## Band gap, electron affinity and ionisation energy of sheets that contain germanium

This table holds band gap, electron affinity and ionisation energy of 6 sheets that contain germanium. Each value is an LDA result from Quantum ESPRESSO 7.5. Geometries were taken from r2SCAN+rVV10 relaxations done before these calculations.

```
crystal	form	band gap (eV)	electron affinity (eV)	ionisation energy (eV)
Sc2Ge2Se5	2 layers	0.787	5.2	6.0
Ge2Sb2S5	single layer	0.572	5.1	5.7
GeS	single layer	1.569	3.7	5.3
Ge2Sb2Se5	2 layers	0.250	5.0	5.2
GeBi2Te4	2 layers	0.674	4.5	5.2
Ge2TeSe	single layer	0.898	3.7	4.6
```

As a rule, where the ionisation energy is higher, the electron affinity is larger too. The tendency does not always hold. For GeS, the ionisation energy is higher than for Ge2Sb2Se5 (5.3 eV against 5.2 eV), and still its electron affinity is smaller (3.7 eV against 5.0 eV).